### Bulk modulus, volume per atom and Young's modulus results for crystals of the CsCl type

The following bulk modulus, volume per atom and Young's modulus values were obtained from VASP calculations with r2SCAN. The set comprised 17 crystals of the CsCl type.

| crystal | bulk modulus (GPa) | volume per atom (Å³) | Young's modulus (GPa) |
|---|---|---|---|
| SrHg | 32.27 | 31.25 | 44 |
| LaCd | 46.26 | 30.30 | 51 |
| SnTe | 41.83 | 29.36 | 26 |
| CaHg | 42.16 | 26.62 | 60 |
| AgPb | 61.17 | 23.69 | 18 |
| YAl | 66.31 | 23.35 | 98 |
| YAu | 93.97 | 23.08 | 95 |
| YCu | 75.03 | 20.86 | 94 |
| YRh | 117.62 | 19.99 | 101 |
| ScGa | 85.97 | 18.67 | 96 |
| LuRu | 136.90 | 18.31 | 150 |
| ZrRu | 193.14 | 17.33 | 234 |
| NbW | 243.23 | 16.85 | 197 |
| ScRh | 150.87 | 16.62 | 155 |
| AlIr | 254.04 | 13.42 | 292 |
| RuSi | 285.39 | 12.40 | 308 |
| MnSi | 257.41 | 10.59 | 332 |

The volume per atom ranged from 10.59 Å³ for MnSi to 31.25 Å³ for SrHg. Crystals with a higher bulk modulus generally had a smaller volume per atom. The trend did not hold for LaCd compared with SnTe. Although LaCd had the higher bulk modulus (46.26 GPa versus 41.83 GPa), its volume per atom (30.30 Å³) was larger than that of SnTe (29.36 Å³). The 3 crystals that contain ruthenium had a mean volume per atom of 16.01 Å³, the others one of 21.76 Å³.